Calculated values of shear modulus, elastic constant C12 and elastic constant C11 for crystals of space group P6/mmm

We calculated the shear modulus, elastic constant C12 and elastic constant C11 of 12 crystals of space group P6/mmm with MACE-MPA-0, running MACE, and the values are set out in the table below.

| crystal | shear modulus (GPa) | C12 (GPa) | C11 (GPa) |
|---|---|---|---|
| HfCo3P2 | 103.6 | 160 | 372 |
| LaNi3B2 | 84.4 | 86 | 287 |
| BaSrPt10 | 61.8 | 111 | 217 |
| CoNiSn2 | 61.1 | 94 | 204 |
| LaGa2 | 49.0 | 28 | 136 |
| CoAgRu2 | 47.7 | 110 | 223 |
| RhPb | 40.1 | 81 | 163 |
| LaMg2Al3 | 37.9 | 30 | 102 |
| SrSi2 | 17.1 | 61 | 72 |
| TlSb2 | 8.6 | 53 | 60 |
| KFe2Hg9 | 7.7 | 35 | 44 |
| KNi2Hg9 | 7.6 | 33 | 43 |

Among the crystals of the table, HfCo3P2 had the highest shear modulus, at 103.6 GPa, and KNi2Hg9 the lowest, at 7.6 GPa. The elastic constant C11 and the shear modulus went largely together: a higher elastic constant C11 usually came with a higher shear modulus. An exception was found in CoAgRu2 and CoNiSn2. Although the elastic constant C11 was higher for CoAgRu2 (223 GPa) than for CoNiSn2 (204 GPa), the shear modulus of CoAgRu2 was lower: 47.7 GPa against 61.1 GPa.